## Calculated minimum direct gap and elastic constant C11 for crystals of three elements

The table below lists minimum direct gap and elastic constant C11 for 6 crystals of three elements, all calculated with r2SCAN in VASP 6.6.1.

```
crystal         structure  minimum direct gap (eV)  C11 (GPa)
PbGeO3   cubic perovskite                    1.940        334
MgTiN2               P3m1                    2.120        314
Al2PN                P3m1                    0.229        211
SrCd2P2             P-3m1                    1.219        121
AlInAs2              P3m1                    1.077        116
LaTlTe2              R-3m                    2.083         54
```

There is no obvious pattern connecting minimum direct gap with elastic constant C11 in the table. Although MgTiN2 and LaTlTe2 nearly match in minimum direct gap, at 2.120 eV and 2.083 eV, they are well apart in elastic constant C11, at 314 GPa and 54 GPa. The largest minimum direct gap in the table belongs to MgTiN2, at 2.120 eV, and the smallest to Al2PN, at 0.229 eV.